Films with (110) faces: work function and maximum atomic spin moment

The following table collects calculated work function and maximum atomic spin moment for 13 films with (110) faces. We obtain them with PBE in SIESTA. PBEsol provides the relaxed crystal structures that these calculations start from.

| crystal | crystal structure | film | work function (eV) | max. spin moment of an atom (μB) |
|---|---|---|---|---|
| Co3Pd(110) | Pmmm | 4.1 Å | 4.85 | 1.86 |
| MnCoNiPt(110) | Pmm2 | 6.4 Å | 4.78 | 3.79 |
| CoNiPd2(110) | – | 8 Å, Co at the surface | 4.65 | 2.10 |
| MnFe2Ni3(110) | Pmmm | 8.1 Å | 4.62 | 3.74 |
| MnAlAu2(110) | Heusler | 8.9 Å | 4.51 | 4.28 |
| MnNi(110) | CsCl type | 6.1 Å | 4.39 | 3.75 |
| Fe2NiRu(110) | P4/mmm | 8.4 Å | 4.33 | 2.83 |
| TiAg2Au(110) | P4/mmm | 7.1 Å | 4.25 | 1.20 |
| CoAg(110) | P4/nmm | 7.7 Å | 4.23 | 1.80 |
| Ni(110) | fcc | 9.8 Å | 4.17 | 0.77 |
| VNiSi(110) | half-Heusler | 3.8 Å | 4.13 | 1.10 |
| VNiP(110) | half-Heusler | 9.5 Å | 4.12 | 2.01 |
| TiNi2W(110) | P4/mmm | 3.7 Å | 3.52 | 0.00 |

Of all entries, MnAlAu2(110) has the largest maximum atomic spin moment, at 4.28 μB, and TiNi2W(110) the smallest maximum atomic spin moment, at 0.00 μB. As a rule, the maximum atomic spin moment is larger where the work function is larger. Co3Pd(110) runs against this tendency: its work function is larger than that of MnNi(110) (4.85 eV against 4.39 eV), yet its maximum atomic spin moment is smaller (1.86 μB against 3.75 μB). On average, the maximum atomic spin moment is 3.89 μB for the 4 crystals that contain manganese and 1.52 μB for the rest.